**Densities of crystals that contain germanium**

For 13 crystals that contain germanium, the table gives densities. The values come from PBE calculations that I run in VASP. The column with the mean atomic mass needs no calculation beyond the formula.

```
crystal    structure  mean atomic mass (u)  density (g/cm³)
ZrHf2Ge2    P6_3/mmc                   119              8.7
OsGe3          Im-3m                   102              9.5
Ge3Sn2         Pm-3m                    91              4.9
PdGe          P4/mmm                    90              9.2
Ge2Sn         P6_3mc                    88              6.2
Y2Ge3          P-6m2                    79              5.5
Cu2Ge         P6/mmm                    67              4.3
Ge4S            Pmma                    65              4.3
Ge4P          P4/mmm                    64              5.1
Ca3Ge     Cu3Au type                    48              2.8
Ca4Ge2N        P-3m1                    46              3.0
Ge2F3          Pm-3m                    40              3.9
GeP4          I4/mmm                    39              4.0
```

Ca3Ge has the lowest density, 2.8 g/cm³, and OsGe3 the highest, 9.5 g/cm³. As a rule, though not a strict one, a crystal with a higher density also has a higher mean atomic mass. Compare GeP4 with Ca3Ge. The density is 4.0 g/cm³ for GeP4 and 2.8 g/cm³ for Ca3Ge. The mean atomic mass is 39 u and 48 u. So GeP4 has the higher density and yet the lower mean atomic mass. The atoms of Ca3Ge are heavier, yet it is less dense than GeP4. The reason is that they take up more room, 29.0 Å³ per atom against 16.4 Å³, and density is the mean atomic mass divided by the volume per atom. Ge2Sn and Ge3Sn2 break the trend too: Ge2Sn has the higher density (6.2 g/cm³ against 4.9 g/cm³), yet its mean atomic mass of 88 u is lower than the 91 u of Ge3Sn2. Even with its heavier atoms, Ge3Sn2 has the lower density. Each atom takes up 30.6 Å³, compared with 23.5 Å³ in Ge2Sn, and that settles it.